Results for oxygen vacancies in crystals that contain oxygen: outward shift of the neighbours, maximum shift of a host atom and defect formation energy

The outward shift of the neighbours, maximum shift of a host atom and defect formation energy of 19 oxygen vacancies in crystals that contain oxygen were computed with SevenNet-0. SevenNet 0.13.0 was used for all runs, and the table shows the results.

```
crystal       crystal structure                                                                  defect  mean outward shift of neighbours (Å)  max. shift of a host atom (Å)  defect formation energy (eV)
ScAl3O6                      Cm                              O vacancy (next to 3 Al), cell of 29 atoms                                -0.128                           0.26                           7.5
ZrHfO4                   P2_1/c                     O vacancy (next to 1 Hf and 2 Zr), cell of 35 atoms                                 0.085                           0.13                           6.3
LiAlO2                     R-3m  O vacancy, −0.75% biaxial strain in the (0001) plane, cell of 27 atoms                                -0.025                           0.11                           8.0
Ba2BiSbCl2O4               Amm2                                             O vacancy, cell of 29 atoms                                 0.075                           0.17                           4.1
GeSn3O8                    Pmmm                               O vacancy (site 1 of 4), cell of 23 atoms                                 0.013                           0.16                           4.2
YTaO4                      P2/c                               O vacancy (4-fold site), cell of 23 atoms                                -0.020                           0.15                           6.8
BaSrTi2O6                  P4mm                               O vacancy (site 1 of 4), cell of 29 atoms                                 0.153                           0.19                           5.0
HfO2                   P4_2/nmc      O vacancy, −3% biaxial strain in the (001) plane, cell of 23 atoms                                -0.098                           0.15                           6.4
ZrHfSiGeO8                I-4m2                              O vacancy (next to 1 Si), cell of 35 atoms                                -0.195                           0.26                           5.7
GeSnO4                   P2_1/c                     O vacancy (next to 1 Ge and 2 Sn), cell of 23 atoms                                -0.007                           0.81                           3.0
Mg3Zn5O8                     Pm                               O vacancy (site 4 of 8), cell of 31 atoms                                -0.167                           0.22                           4.6
ZnIn4CdO8                 F-43m                     O vacancy (next to 3 In and 1 Zn), cell of 27 atoms                                 0.115                           0.54                           3.8
Na2NbBiO6                    R3                               O vacancy (site 1 of 2), cell of 29 atoms                                -0.030                           1.04                           0.2
Sc2GaInO6                    R3                               O vacancy (site 2 of 2), cell of 39 atoms                                 0.012                           0.42                           4.4
MgZnSiO4                   Imma               O vacancy (next to 1 Mg, 1 Si and 2 Zn), cell of 27 atoms                                -0.167                           0.31                           5.5
TiSn3O8                    C222                               O vacancy (site 2 of 3), cell of 35 atoms                                 0.048                           0.50                           3.7
ZrHfSn2O8                    Pm                     O vacancy (next to 2 Sn and 1 Zr), cell of 23 atoms                                -0.001                           0.29                           3.8
Bi2Se3O10                  C2/c                               O vacancy (site 2 of 5), cell of 29 atoms                                -0.244                           0.39                           0.6
MgZn2Cd3O6                 P3m1                               O vacancy (site 5 of 6), cell of 35 atoms                                -0.270                           0.31                           2.3
```

The maximum shift of a host atom and the defect formation energy tend to move in opposite directions. A larger maximum shift of a host atom usually comes with a lower defect formation energy. The O vacancy in MgZnSiO4 and the O vacancy in Ba2BiSbCl2O4 break the tendency. With 0.31 Å, the O vacancy in MgZnSiO4 has a larger maximum shift of a host atom than the O vacancy in Ba2BiSbCl2O4, which has 0.17 Å. Yet the defect formation energy of the O vacancy in MgZnSiO4, 5.5 eV, is higher than that of the O vacancy in Ba2BiSbCl2O4, 4.1 eV. Likewise, the O vacancy in ScAl3O6 and the O vacancy in GeSn3O8 run against the tendency. For the O vacancy in ScAl3O6, the maximum shift of a host atom is 0.26 Å and the defect formation energy is 7.5 eV. For the O vacancy in GeSn3O8, the values are 0.16 Å and 4.2 eV. So the O vacancy in ScAl3O6 has the larger maximum shift of a host atom but the higher defect formation energy. The defect formation energy ranges from 0.2 eV for the O vacancy in Na2NbBiO6 to 8.0 eV for the O vacancy in LiAlO2. The mean defect formation energy is 1.6 eV for the 3 crystals that contain bismuth, and 5.1 eV for the others. All defects here are neutral. The energies refer to exchange of atoms with the pure elements.